Point defects in crystals that contain silicon: maximum shift of a host atom, density of states near the Fermi level and defect formation energy from calculation

All values of maximum shift of a host atom, density of states near the Fermi level and defect formation energy in this table come from PBE calculations performed with VASP on 7 point defects in crystals that contain silicon.

```
crystal,crystal structure,defect,max. shift of a host atom (Å),DOS within 0.4 eV of the Fermi level (states/eV per atom),defect formation energy (eV)
Si5Ge2C,Pm,"C vacancy, cell of 31 atoms",1.930,0.17,-1.257
Si2GeSnC2,P3m1,"Ge-on-Si antisite (next to 4 C), cell of 24 atoms",0.109,0.11,0.603
Ta3NbSi4C8,P3m1,"Nb-on-Si antisite (site 2 of 4), cell of 48 atoms",0.201,0.22,0.607
Sr5Si3,I4/mcm,"Si vacancy (8-fold site), cell of 31 atoms",0.156,0.49,1.494
TiMoSi2,Pmn2_1,"Si vacancy (next to 3 Mo, 2 Si and 4 Ti), cell of 31 atoms",0.206,0.65,2.128
Zn3Ni2Si,Fd-3m,"N interstitial, cell of 25 atoms",0.275,0.36,2.186
Pt4SiGe,C2/m,"Pt-on-Ge antisite, cell of 24 atoms",0.104,0.41,2.345
```

The lowest defect formation energy is found for the C vacancy in Si5Ge2C (-1.257 eV), the highest defect formation energy for the Pt-on-Ge antisite in Pt4SiGe (2.345 eV). There is a general tendency for the defect formation energy to be higher where the density of states near the Fermi level is higher. Compared with the N interstitial in Zn3Ni2Si, the Si vacancy in Sr5Si3 has a higher density of states near the Fermi level (0.49 states/eV per atom vs. 0.36 states/eV per atom) and still a lower defect formation energy (1.494 eV vs. 2.186 eV), contrary to the trend. In these calculations the defects carry no charge, and the energies are referenced to the pure elements, with which atoms are exchanged.